## Table of band gaps for crystals of two elements

The table lists the band gaps of 18 crystals of two elements, calculated with B3LYP in VASP. These calculations were performed on structures that had already been relaxed at the PBEsol level. The mean atomic mass is not a calculated result but follows directly from the chemical formula.

```
crystal               band gap (eV)  mean atomic mass (u)
CdTe (wurtzite)                 1.9                120.00
Ba5P4 (Pnma)                    2.2                 90.06
FeSe2 (Pnnm)                    1.9                 71.26
HfO2 (P3_121)                   6.2                 70.16
HfO2 (fluorite)                 5.8                 70.16
HfO2 (P4_2/nmc)                 6.6                 70.16
CaBr2 (Pnnm)                    6.3                 66.63
Sn3N4 (P6_3/m)                  1.7                 58.88
SnO2 (rutile)                   3.0                 50.24
Zr3N4 (Fd-3m)                   2.0                 47.10
Si3Ge2 (R3m)                    1.6                 45.90
Sc2O3 (R-3c)                    6.3                 27.58
TiO2 (P4_2/mnm)                 3.7                 26.62
Mg2Si (antifluorite)            1.2                 25.56
KC (Immm)                       5.0                 25.55
Li3As (P6_3/mmc)                1.9                 23.94
Al2O3 (R-3)                     8.1                 20.39
SiO2 (C2/c)                     7.8                 20.03
```

No clear relation between the mean atomic mass and the band gap is seen in this table.